Record of density and volume per atom for crystals of three elements

Below: density and volume per atom for 16 crystals of three elements, as calculated with r2SCAN+rVV10 in VASP. Mean atomic mass was not a result of the runs. It was worked out from each formula.

```
crystal,density (g/cm³),mean atomic mass (u),volume per atom (Å³)
GeSnO4 (Cmmm),6.62,42.56,10.67
MgZrN2 (R-3m),5.23,35.89,11.39
TaSiC2 (Pmm2),8.39,58.26,11.54
Re2MoO9 (P-3m1),6.34,51.03,13.38
MnFePt2 (I-4m2),14.60,125.24,14.24
SiSnC (P3m1),5.08,52.94,17.30
Lu2Al3Fe (R-3m),7.41,81.12,18.17
Mg3ZnSe4 (Cmmm),4.75,56.77,19.85
NbW3Se8 (Pmm2),8.38,106.35,21.06
BaHCl (P4/nmm),4.21,57.93,22.85
Ge3SnSe4 (Pm-3m),5.86,81.56,23.13
GeSnSe2 (Pmc2_1),5.73,87.32,25.32
GaInAs2 (R3m),5.47,83.60,25.37
In3AsP2 (P3m1),5.06,80.22,26.34
AgBiTe2 (P4/mmm),8.07,143.01,29.43
Ge3Bi2Te6 (R3m),6.92,127.40,30.58
```

Crystals with a higher mean atomic mass mostly had a larger volume per atom as well. Against this tendency, the volume per atom of MnFePt2 (14.24 Å³) was smaller than that of In3AsP2 (26.34 Å³), even though MnFePt2 had the higher mean atomic mass (125.24 u against 80.22 u).